Density and volume per atom for crystals of space group P-6m2 that contain sulfur

The following 7 crystals of space group P-6m2 that contain sulfur are listed with their density and volume per atom, as calculated in VASP 6.6.1 with PBE. Unlike the other values, the mean atomic mass is not computed. It is derived from the formula.

| crystal | density (g/cm³) | volume per atom (Å³) | mean atomic mass (u) |
|---|---|---|---|
| Bi3S | 9.7 | 28.2 | 164.8 |
| CdHgS2 | 5.7 | 27.2 | 94.3 |
| Zn2BeTeS2 | 3.6 | 25.6 | 55.2 |
| Au2TeS3 | 6.7 | 25.6 | 103.0 |
| Hf2SnS3 | 8.3 | 19.0 | 95.3 |
| VSbS | 6.4 | 17.7 | 68.3 |
| Ti2GaS3 | 4.1 | 17.5 | 43.6 |

Bi3S has the highest density in the table (9.7 g/cm³), Zn2BeTeS2 the lowest (3.6 g/cm³). Density and mean atomic mass tend to rise together: where density is higher, mean atomic mass is mostly higher. The tendency does not hold for Hf2SnS3 and Au2TeS3. Although the density of Hf2SnS3 (8.3 g/cm³) is higher than that of Au2TeS3 (6.7 g/cm³), its mean atomic mass (95.3 u) is lower than that of Au2TeS3 (103.0 u). Although the atoms of Au2TeS3 are heavier on average, it is the less dense of the two. The reason is its larger volume per atom: 25.6 Å³, compared with 19.0 Å³ for Hf2SnS3.